# Results for crystals that contain oxygen: density, formation energy and volume per atom

We calculated the density, formation energy and volume per atom of 10 crystals that contain oxygen with MACE-MPA-0, using MACE, and collect the results here.

| crystal | structure | density (g/cm³) | formation energy (eV/atom) | volume per atom (Å³) |
|---|---|---|---|---|
| TiSO | Cmmm | 3.615 | -2.055 | 14.687 |
| Ca2ZrTiO6 | Fm-3m | 4.017 | -3.220 | 13.032 |
| CaZrO3 | cubic perovskite | 4.133 | -3.224 | 14.406 |
| Sc3GaO6 | R32 | 4.346 | -3.221 | 11.485 |
| BaCaYNbO6 | F-43m | 4.976 | -3.090 | 15.189 |
| ZrHfTi2O8 | C222 | 5.169 | -3.388 | 13.211 |
| Ba3ZrTi2O9 | P4mm | 5.872 | -3.259 | 14.006 |
| Ba3Zr2SnO9 | P4/mmm | 6.246 | -3.031 | 15.192 |
| NbSb5O6 | I4/mmm | 6.587 | -0.957 | 16.757 |
| Ba2TaInO6 | Fm-3m | 7.485 | -2.821 | 14.784 |

The formation energy is highest for NbSb5O6, with -0.957 eV/atom, and lowest for ZrHfTi2O8, with -3.388 eV/atom. Crystals with a larger volume per atom mostly have a higher formation energy as well, though the trend is not strict. Compare CaZrO3 and Ca2ZrTiO6. The volume per atom is larger for CaZrO3 (14.406 Å³ against 13.032 Å³), but the formation energy of CaZrO3 is lower (-3.224 eV/atom against -3.220 eV/atom), contrary to the trend. If we split the table, the 5 crystals that contain zirconium come to a mean formation energy of -3.224 eV/atom, compared with -2.429 eV/atom for the remaining ones.